Listed here are density and mean nearest-neighbour distance for 18 crystals that contain tungsten. The values were obtained from calculations with PBEsol in VASP. Values of mean atomic mass are taken from the formula and were not calculated. Calculations of this kind leave open whether all of these crystals can be made, and some of them exist only on paper.

```
crystal           mean atomic mass (u)  density (g/cm³)  mean nearest-neighbour distance (Å)
WB (I4_1/amd)                       97           15.723                                 2.10
TaW2N3 (I4/mmm)                     98           15.539                                 2.12
Hf3W3Sb2 (R32)                     166           15.169                                 2.70
NbW3Mo2 (Amm2)                     139           14.617                                 2.72
NbW (Cmm2)                         138           13.963                                 2.75
ZrTaNb2W2 (Pmma)                   138           12.533                                 2.81
Ta2WMo2C5 (P3m1)                    80           12.438                                 2.19
W2Mo5N7 (P-6m2)                     68           11.235                                 2.16
WSiGe (Fdd2)                        95           11.125                                 2.62
V3W (Fm-3m)                         84           10.260                                 2.61
ZnCdW2O6 (R3)                       64            9.114                                 2.02
TiWSi2Ge2 (F222)                    72            8.335                                 2.54
TaNbW2S7O (Cm)                      73            6.763                                 2.26
HfTi2WO8 (C222)                     49            6.564                                 1.96
WF3 (R-3c)                          60            6.348                                 2.02
WGe3Pb3O12 (R3)                     64            6.204                                 1.86
La4CrWO12 (Amm2)                    55            5.700                                 2.02
WSbO5 (Pnma)                        55            5.476                                 1.91
```

The mean nearest-neighbour distance is largest for ZrTaNb2W2 and smallest for WGe3Pb3O12, with values of 2.81 Å and 1.86 Å respectively. Crystals with a larger mean nearest-neighbour distance mostly have a higher mean atomic mass as well. One exception is given by TiWSi2Ge2 and WB, with values of mean nearest-neighbour distance of 2.54 Å and 2.10 Å and values of mean atomic mass of 72 u and 97 u. Here the crystal with the larger mean nearest-neighbour distance, TiWSi2Ge2, has the lower mean atomic mass.